Computed minimum optical phonon frequency, density, volume per atom and maximum zone-centre phonon frequency without LO shift for crystals of three elements

All entries in the table come from revPBE+D3(BJ) calculations in CP2K and give the minimum optical phonon frequency, density, volume per atom and maximum zone-centre phonon frequency without LO shift of 13 crystals of three elements.

| crystal | structure | min. optical phonon at Γ (cm⁻¹) | density (g/cm³) | volume per atom (Å³) | max. phonon at Γ, no LO shift (cm⁻¹) |
|---|---|---|---|---|---|
| CaSeO4 | F-43m | -239.89 | 2.88 | 17.567 | 841 |
| ZnSnN2 | P3m1 | 92.62 | 6.42 | 13.705 | 604 |
| Li3InSe2 | Cmme | -116.35 | 2.74 | 29.600 | 554 |
| RbAgO | P4/nmm | -55.63 | 4.47 | 25.943 | 541 |
| In2AsN | P-4m2 | 62.42 | 6.16 | 21.456 | 414 |
| AuSbS2 | P4mm | 62.40 | 7.59 | 20.951 | 330 |
| Al2BiP | R-3m | 97.05 | 6.21 | 19.649 | 317 |
| GaInSe2 | P-6m2 | 19.25 | 5.37 | 26.455 | 298 |
| BiTeCl | P6_3mc | 25.03 | 6.53 | 31.553 | 205 |
| In2SbAs | P-4m2 | 32.48 | 5.63 | 31.453 | 204 |
| Cd5TeSe4 | I-4m2 | 20.42 | 5.64 | 29.600 | 199 |
| SrSn2As2 | R-3m | 70.83 | 5.89 | 26.775 | 197 |
| Cd2TeSe | R3m | 25.31 | 5.74 | 31.195 | 182 |

Values of density range from 2.74 g/cm³ for Li3InSe2 to 7.59 g/cm³ for AuSbS2. Crystals with a higher minimum optical phonon frequency tend to have a higher density as well. Exceptions exist. One is SrSn2As2, whose minimum optical phonon frequency of 70.83 cm⁻¹ is higher than the 25.03 cm⁻¹ of BiTeCl, while its density of 5.89 g/cm³ is lower than the 6.53 g/cm³ of BiTeCl. The mean density is 4.47 g/cm³ among the 5 crystals that contain selenium and 6.11 g/cm³ among the rest.

Imaginary frequencies appear in the table with a negative sign. A structure with such a mode is not stable in the form computed.